# Mean nearest-neighbour distance and surface energy of films with (001) faces

The table contains 7 films with (001) faces. For each crystal it shows the mean nearest-neighbour distance and surface energy, calculated with SevenNet-0 in SevenNet 0.13.0.

```
crystal	crystal structure	film	mean nearest-neighbour distance (Å)	surface energy (J/m²)
MnO2(001)	rutile	4.3 Å	1.838	1.769
ZrO2(001)	P2_1/c	7.8 Å	2.026	1.159
HfC(001)	rock salt	13.9 Å	2.280	1.713
FeTe2(001)	Pnnm	7.7 Å	2.451	0.859
NiPd(001)	Pmmn	16.2 Å	2.519	1.424
CaI2(001)	Pnnm	11.4 Å	3.079	0.232
LaBi(001)	rock salt	6.7 Å	3.253	0.396
```

- Crystals with a higher surface energy mostly have a smaller mean nearest-neighbour distance. This is a tendency, not a strict rule.
- The tendency does not hold for HfC(001) and ZrO2(001). For HfC(001), the surface energy is 1.713 J/m² and the mean nearest-neighbour distance is 2.280 Å. For ZrO2(001), they are 1.159 J/m² and 2.026 Å. So HfC(001) has the higher surface energy but the larger mean nearest-neighbour distance.
- Among these crystals, the surface energy ranges from 0.232 J/m² for CaI2(001) to 1.769 J/m² for MnO2(001).